The table lists mean nearest-neighbour distance and electron affinity for 9 films with (100) faces. I calculated every value with PBEsol, running GPAW.

```
crystal	crystal structure	film	mean nearest-neighbour distance (Å)	electron affinity (eV)
Rb2CdCl4(100)	I4/mmm	13.0 Å	2.7530	3.104
Cs5Br4Cl(100)	I4/m	11.3 Å	3.4474	1.365
ZrS2(100)	Pca2_1	9.6 Å	2.4493	3.061
MgZn4S5(100)	I-4	8.6 Å	2.2222	4.321
SiGeO4(100)	P-42_1m	6.5 Å	1.7719	5.562
SiO2(100)	C222_1	13.0 Å	1.6054	4.848
CdHgS2(100)	Pmn2_1	8.3 Å	2.4747	4.534
MgGeO3(100)	C2/m	5.3 Å	1.8680	4.639
Si5Ge2C3(100)	C2	7.6 Å	1.9702	4.344
```

- In terms of electron affinity, the range runs from 1.365 eV for Cs5Br4Cl(100) up to 5.562 eV for SiGeO4(100).
- On the whole, the mean nearest-neighbour distance falls as the electron affinity rises in this table.
- CdHgS2(100) and MgZn4S5(100) go the other way. The electron affinity is 4.534 eV for CdHgS2(100) and 4.321 eV for MgZn4S5(100), so larger for CdHgS2(100), but the mean nearest-neighbour distance of CdHgS2(100) is larger, 2.4747 Å against 2.2222 Å.
- A mean electron affinity of 5.016 eV holds for the 3 crystals that contain oxygen, compared with 3.455 eV for the others.